What follows is a table of minimum optical phonon frequency, elastic constant C11 and density for 11 crystals of two elements, computed with SevenNet 0.13.0 at the SevenNet-0 level.

| crystal | structure | min. optical phonon at Γ (cm⁻¹) | C11 (GPa) | density (g/cm³) |
|---|---|---|---|---|
| NaN3 | R-3m | 143.1 | 36 | 1.770 |
| Li3Y | Fm-3m | 158.3 | 31 | 1.924 |
| Al5Ag2 | R-3m | 43.1 | 109 | 4.922 |
| AlCu | R-3m | 170.1 | 124 | 5.478 |
| GeO2 | P4_2/mnm | 160.0 | 257 | 5.941 |
| Sn3Sb | I-42d | 24.4 | 58 | 6.830 |
| Fe3Pd | Cu3Au type | −39.8 | 167 | 8.747 |
| CoCu8 | I4/mmm | 123.5 | 199 | 8.922 |
| NiMo | P4/mmm | 150.1 | 359 | 9.667 |
| Hf2Co | antifluorite | 93.2 | 198 | 11.658 |
| Co2Au | I4/mmm | 82.2 | 224 | 12.893 |

As a rule, though not without exceptions, the crystals whose density is higher are also those whose elastic constant C11 is higher. One departure from this trend is Hf2Co: its density of 11.658 g/cm³ is higher than that of GeO2 (5.941 g/cm³), yet its elastic constant C11, 198 GPa, is lower than the 257 GPa of GeO2. The density ranges from 1.770 g/cm³ for NaN3 up to 12.893 g/cm³ for Co2Au. Readers of the phonon tables should take any negative frequency to mean an imaginary frequency, and a structure that shows one is not stable in the form in which it was computed.